**Calculated band gaps of crystals that contain oxygen**

For 8 crystals that contain oxygen I calculated the band gaps with LDA, running the calculations in GPAW. The table lists the results. I took the crystal structures as relaxed with PBEsol and did not relax them again. The mean atomic mass is not a result of the calculations. It follows directly from each formula.

| crystal | structure | band gap (eV) | mean atomic mass (u) |
|---|---|---|---|
| BaW6O18 | P6mm | 0.00 | 61.1 |
| GaPb2SbO6 | P4/mmm | 0.37 | 70.2 |
| MgZn2CdO4 | Amm2 | 0.66 | 41.4 |
| Hf2GeSnO8 | P2/m | 1.87 | 56.4 |
| RbScO2 | R-3m | 3.20 | 40.6 |
| SrZrO3 | Pnma | 3.56 | 45.4 |
| Zr3HfO8 | Pm | 4.20 | 48.3 |
| ZrSi2O6 | C222 | 4.82 | 27.0 |

The mean atomic mass and the band gap tend to run against each other: where the mean atomic mass is higher, the band gap is mostly smaller. Zr3HfO8 has a higher mean atomic mass than MgZn2CdO4 (48.3 u against 41.4 u), yet its band gap is larger (4.20 eV against 0.66 eV). Of all the crystals here, ZrSi2O6 has the largest band gap (4.82 eV) and BaW6O18 the smallest band gap (0.00 eV).